## Calculated ionisation energy, surface energy and band gap of films that contain barium

Table below has 10 films that contain barium. Columns: ionisation energy, surface energy and band gap. All values calculated with PBE in VASP 6.6.1.

```
crystal          crystal structure    film  ionisation energy (eV)  surface energy (J/m²)  band gap (eV)
BaAu2PbO4(010)                C2/m   3.8 Å                    5.41                   0.29           0.52
Ba2CaMoO6(110)               Fm-3m  12.0 Å                    4.93                   0.80           2.07
BaSb2O6(11-20)               P-31m   8.1 Å                    6.90                   1.01           2.02
Ba2HfO4(001)                I4/mmm  20.3 Å                    3.62                   0.48           2.67
BaMg2P2(11-20)               P-3m1   8.8 Å                    4.04                   0.71           1.49
BaAg2SnSe4(001)               I222   4.3 Å                    5.56                   0.22           1.54
BaF2(111)                 fluorite   7.2 Å                    7.18                   0.27           5.99
BaSrZr2O6(100)               I-42m  11.8 Å                    5.75                   1.02           3.52
BaS(001)                 rock salt  16.1 Å                    4.24                   0.31           2.13
BaS2(010)                     C2/c   4.8 Å                    5.23                   0.38           1.92
```

The band gap of BaF2(111) is the largest here, 5.99 eV. That of BaAu2PbO4(010) is the smallest, 0.52 eV. Checked ionisation energy against band gap. No clear relation in this set.